This update covers 11 crystals of space group P4/mmm, with the formation energy and maximum zone-centre phonon frequency without LO shift of each calculated with PET-MAD-S 1.6 in UPET.

| crystal | formation energy (eV/atom) | max. phonon at Γ, no LO shift (cm⁻¹) |
|---|---|---|
| MgZn3Bi2S | 0.05 | 287 |
| HgPbSe2 | -0.37 | 116 |
| TiNbSi2 | -0.38 | 401 |
| Ti3Ru2W | -0.56 | 345 |
| HfGeN2 | -0.64 | 424 |
| Ta3NbC4 | -0.72 | 585 |
| Mg2SnPCl3 | -1.21 | 272 |
| Cs2AuSbBr6 | -1.23 | 149 |
| K2GeSnCl6 | -1.47 | 245 |
| Cs2SnPbCl6 | -1.72 | 241 |
| Na2CuBiF6 | -2.24 | 378 |

Of the crystals in the table, MgZn3Bi2S has the highest formation energy, at 0.05 eV/atom, and Na2CuBiF6 the lowest, at -2.24 eV/atom. Knowing the formation energy of a crystal in this table tells us little about its maximum zone-centre phonon frequency without LO shift. Averaged over the 3 crystals that contain chlorine, the formation energy is -1.47 eV/atom. The other crystals average -0.76 eV/atom.